Calculated band gap and ionisation energy of films that contain germanium

The table lists the band gap and ionisation energy of 10 films that contain germanium, calculated with PBEsol in VASP.

| crystal | crystal structure | film | band gap (eV) | ionisation energy (eV) |
|---|---|---|---|---|
| ZrGeO4(100) | I-4m2 | 7.6 Å | 2.790 | 6.671 |
| Si2Ge(11-20) | P3m1 | 5.8 Å, H-capped | 1.412 | 4.739 |
| SiGe5(100) | Imm2 | 6.0 Å, H-capped | 1.305 | 4.604 |
| Ge15As2N18(0001) | – | 8 Å, As at the surface | 0.924 | 5.579 |
| CdCu2GeSe4(100) | I-42m | 14.3 Å | 0.643 | 5.618 |
| GePbSeS(010) | Pmn2_1 | 11.5 Å | 0.615 | 3.595 |
| GeTe(11-20) | R3m | 16.6 Å | 0.549 | 4.682 |
| Ge3Sn2Te3Se2(010) | Cm | 4.2 Å | 0.489 | 4.420 |
| Mg4SiGe(11-20) | R-3m | 4.5 Å | 0.391 | 3.800 |
| Ge5Sn(010) | Imm2 | 12.4 Å, H-capped | 0.220 | 4.173 |

The ionisation energy mostly follows the band gap. A crystal whose band gap is larger usually also has a higher ionisation energy. An exception appears with Si2Ge(11-20), whose band gap of 1.412 eV exceeds that of CdCu2GeSe4(100) (0.643 eV). Its ionisation energy, 4.739 eV, is nevertheless lower than that of CdCu2GeSe4(100), 5.618 eV. GePbSeS(010) and Ge3Sn2Te3Se2(010) form a further exception. GePbSeS(010)'s band gap is larger, at 0.615 eV against 0.489 eV, and still its ionisation energy is lower: 3.595 eV against 4.420 eV for Ge3Sn2Te3Se2(010). Across the table the ionisation energy ranges from 3.595 eV for GePbSeS(010) to 6.671 eV for ZrGeO4(100).